This table covers 14 crystals that contain niobium. Its columns hold the volume per atom and formation energy, which we obtain from PET-OMAD-S calculations in UPET. The formula gives the mean atomic mass directly, independent of the calculations.

```
crystal          volume per atom (Å³)  formation energy (eV/atom)  mean atomic mass (u)
TaNbC2 (P3m1)                    11.0                      −0.662                 74.47
Nb2Pd (P4/nmm)                   16.6                      −0.228                 97.41
Nb6C5 (C2/m)                     12.0                      −0.695                 56.14
NbW (Cmmm)                       16.5                      −0.021                138.37
Nb5Si3 (I4/mcm)                  15.8                      −0.732                 68.60
NbSb2 (C2/m)                     22.2                      −0.325                112.14
ScNbGe4 (F222)                   16.6                      −0.483                 71.40
ZrHf2Nb (Pmm2)                   20.9                       0.112                135.28
Nb2SiN3 (P-3m1)                   9.6                      −0.917                 42.65
NbAl2Ru (I-4m2)                  15.0                      −0.355                 61.98
Nb3Zn4W3 (Amm2)                  15.1                       0.175                109.18
Nb2CN (P4/mmm)                   10.8                      −0.912                 52.96
TaNbC2 (Pmm2)                    11.3                      −0.258                 74.47
Hf5Nb2N7 (C2/m)                  11.2                      −1.729                 84.02
```

We find the largest volume per atom for NbSb2, at 22.2 Å³, and the smallest volume per atom for Nb2SiN3, at 9.6 Å³. On the whole, the crystals with the higher mean atomic mass also have the larger volume per atom. The tendency fails for Hf5Nb2N7 against Nb5Si3: the mean atomic mass of Hf5Nb2N7 is higher (84.02 u versus 68.60 u), and still its volume per atom is smaller (11.2 Å³ versus 15.8 Å³). We find a further counterexample in TaNbC2 (P3m1) and NbAl2Ru. The mean atomic mass of TaNbC2 (P3m1) is higher (74.47 u compared with 61.98 u), but the volume per atom of TaNbC2 (P3m1) is smaller than that of NbAl2Ru, at 11.0 Å³ against 15.0 Å³.